# Table of maximum shift of a host atom and defect formation energy: point defects in crystals that contain germanium

Using UPET at the PET-OMat-S level, I obtained the maximum shift of a host atom and defect formation energy of 15 point defects in crystals that contain germanium, as listed below.

```json
[
  {"crystal": "SrCaGe", "crystal structure": "Pnma", "defect": "Ge vacancy, cell of 23 atoms", "max. shift of a host atom (Å)": 0.127, "defect formation energy (eV)": 2.64},
  {"crystal": "Hf3Ge3N8", "crystal structure": "R3", "defect": "N interstitial, cell of 29 atoms", "max. shift of a host atom (Å)": 0.496, "defect formation energy (eV)": 1.75},
  {"crystal": "Ta2W2Si7Ge", "crystal structure": "Imm2", "defect": "Si vacancy (site 3 of 7), cell of 23 atoms", "max. shift of a host atom (Å)": 0.140, "defect formation energy (eV)": 2.22},
  {"crystal": "Si4GeC3", "crystal structure": "P6_3mc", "defect": "Si vacancy (site 1 of 2), cell of 31 atoms", "max. shift of a host atom (Å)": 0.440, "defect formation energy (eV)": 3.79},
  {"crystal": "ZnCu6Ge", "crystal structure": "P-6m2", "defect": "Zn-on-Cu antisite (site 2 of 2), cell of 24 atoms", "max. shift of a host atom (Å)": 0.086, "defect formation energy (eV)": -0.01},
  {"crystal": "CaBe2Ge2", "crystal structure": "P4/nmm", "defect": "Be-on-Ge antisite (4-fold site), cell of 30 atoms", "max. shift of a host atom (Å)": 0.204, "defect formation energy (eV)": 0.45},
  {"crystal": "GePb2", "crystal structure": "I-4m2", "defect": "Ge-on-Pb antisite (next to 2 Ge and 2 Pb), cell of 30 atoms", "max. shift of a host atom (Å)": 0.242, "defect formation energy (eV)": -0.92},
  {"crystal": "Ta4GeC3", "crystal structure": "P-43m", "defect": "Ta vacancy, cell of 63 atoms", "max. shift of a host atom (Å)": 0.399, "defect formation energy (eV)": 3.03},
  {"crystal": "Mg2SiGeN4", "crystal structure": "P2_1", "defect": "Ge-on-Si antisite, cell of 32 atoms", "max. shift of a host atom (Å)": 0.109, "defect formation energy (eV)": 2.44},
  {"crystal": "Si8Ge7Sn", "crystal structure": "R3m", "defect": "Si vacancy (site 2 of 8), cell of 47 atoms", "max. shift of a host atom (Å)": 0.426, "defect formation energy (eV)": 0.57},
  {"crystal": "Ge7C", "crystal structure": "C2/m", "defect": "C vacancy, cell of 31 atoms", "max. shift of a host atom (Å)": 1.669, "defect formation energy (eV)": -0.58},
  {"crystal": "Si4Ge", "crystal structure": "R3m", "defect": "Si-on-Ge antisite (site 2 of 2), cell of 40 atoms", "max. shift of a host atom (Å)": 0.041, "defect formation energy (eV)": 0.00},
  {"crystal": "SiGe", "crystal structure": "Imm2", "defect": "Si vacancy (site 4 of 5), cell of 49 atoms", "max. shift of a host atom (Å)": 0.351, "defect formation energy (eV)": 3.12},
  {"crystal": "LiPd2Ge", "crystal structure": "Heusler", "defect": "Ge vacancy, cell of 31 atoms", "max. shift of a host atom (Å)": 0.049, "defect formation energy (eV)": 1.91},
  {"crystal": "Si4Ge3Sn2C3", "crystal structure": "Pmm2", "defect": "C-on-Sn antisite, cell of 24 atoms", "max. shift of a host atom (Å)": 0.568, "defect formation energy (eV)": 3.55}
]
```

Among these crystals, the defect formation energy of the Si vacancy in Si4GeC3 is highest, at 3.79 eV, while that of the Ge-on-Pb antisite in GePb2 is lowest, at -0.92 eV. Sorting the crystals by maximum shift of a host atom does not bring their defect formation energy into any recognisable order. The defect energies are for neutral defects, with atoms exchanged with the pure elements.